**Band gaps across crystals of space group Imma**

Here we have 14 crystals of space group Imma, and the table gives their band gaps as we calculate them with PBEsol in CP2K. We take the crystal structures as relaxed beforehand with r2SCAN, and compute everything here on top of them. One column is not a calculated result: the mean atomic mass, which we read off the formula.

\begin{tabular}{lrr}
\hline
crystal & band gap (eV) & mean atomic mass (u) \\
\hline
Nb2CN & 0.00 & 52.96 \\
WSnS4 & 0.00 & 71.80 \\
InRuPb & 0.00 & 141.03 \\
TiSnS4 & 0.00 & 49.14 \\
BaCu2PbTe4 & 0.00 & 122.75 \\
NbCrMo & 0.00 & 80.28 \\
HfSi2N4 & 0.50 & 41.53 \\
AlBiO3 & 1.25 & 56.79 \\
Si2SnN4 & 1.78 & 32.99 \\
Si2GeN4 & 1.84 & 26.40 \\
CaMgHN & 1.94 & 19.85 \\
LiTaTeO6 & 2.34 & 45.72 \\
BaZrTi2O7 & 2.38 & 39.66 \\
BaHfTi2O7 & 2.55 & 47.60 \\
\hline
\end{tabular}

Mean atomic mass and band gap tend to pull in opposite directions here: a higher mean atomic mass usually comes with a smaller band gap. Not every pair follows it. BaHfTi2O7 has a mean atomic mass of 47.60 u and Si2SnN4 one of 32.99 u, but the band gap of BaHfTi2O7 is 2.55 eV, which is larger than the 1.78 eV of Si2SnN4. We get a mean band gap of 2.13 eV for the 4 crystals that contain oxygen and 0.61 eV for all the others.